**Computed mean nearest-neighbour distance, band gap and maximum zone-centre phonon frequency without LO shift for crystals that contain oxygen**

The table below lists the mean nearest-neighbour distance, band gap and maximum zone-centre phonon frequency without LO shift of 6 crystals that contain oxygen, all calculated with revPBE in VASP.

| crystal | structure | mean nearest-neighbour distance (Å) | band gap (eV) | max. phonon at Γ, no LO shift (cm⁻¹) |
|---|---|---|---|---|
| Sr2HfGeO6 | Fm-3m | 2.13 | 4.02 | 786.6 |
| Sr2HfPbO6 | Fm-3m | 2.26 | 2.13 | 759.3 |
| LiNbO3 | cubic perovskite | 2.15 | 1.68 | 519.5 |
| KNbO3 | cubic perovskite | 2.19 | 1.50 | 453.8 |
| AgNbO3 | cubic perovskite | 2.17 | 1.40 | 452.9 |
| Cu2O | Pn-3m | 1.88 | 0.41 | 585.4 |

Broadly, where the band gap is larger, the maximum zone-centre phonon frequency without LO shift is higher too. The trend does not hold for KNbO3 and Cu2O. Although the band gap of KNbO3 is larger (1.50 eV versus 0.41 eV), its maximum zone-centre phonon frequency without LO shift (453.8 cm⁻¹) is lower than that of Cu2O (585.4 cm⁻¹). Splitting the table, we find a mean maximum zone-centre phonon frequency without LO shift of 475.4 cm⁻¹ for the 3 crystals that contain niobium and of 710.4 cm⁻¹ for all others.